### Calculated density, elastic constant C13 and elastic constant C33 of crystals that contain platinum

Listed below are the density, elastic constant C13 and elastic constant C33 of 8 crystals that contain platinum, as obtained from calculations at the SevenNet-l3i5 level with SevenNet.

| crystal | structure | density (g/cm³) | C13 (GPa) | C33 (GPa) |
|---|---|---|---|---|
| Na2ZnPt | P4/mmm | 6.39 | 25 | 134.40 |
| MnNi9Pt2 | P-3m1 | 11.46 | 124 | 325.49 |
| Co9PdPt2 | P4/mmm | 11.64 | 155 | 265.33 |
| Y2ZnPt | P4/mmm | 8.12 | 68 | 100.25 |
| NiPtRu2 | P4/mmm | 13.81 | 180 | 329.25 |
| NiPtGe | P6_3/mmc | 13.27 | 148 | 196.97 |
| PtRu5 | R32 | 13.62 | 240 | 437.93 |
| CoNi3Pt2Si6 | P4mm | 8.78 | 142 | 304.01 |

The density ranges from 6.39 g/cm³ for Na2ZnPt to 13.81 g/cm³ for NiPtRu2. For most pairs of crystals in the table, the one with the higher density also has the higher elastic constant C13. MnNi9Pt2 and CoNi3Pt2Si6 go against this tendency. MnNi9Pt2 has the higher density of the two (11.46 g/cm³ against 8.78 g/cm³). Yet its elastic constant C13 is lower: 124 GPa against 142 GPa.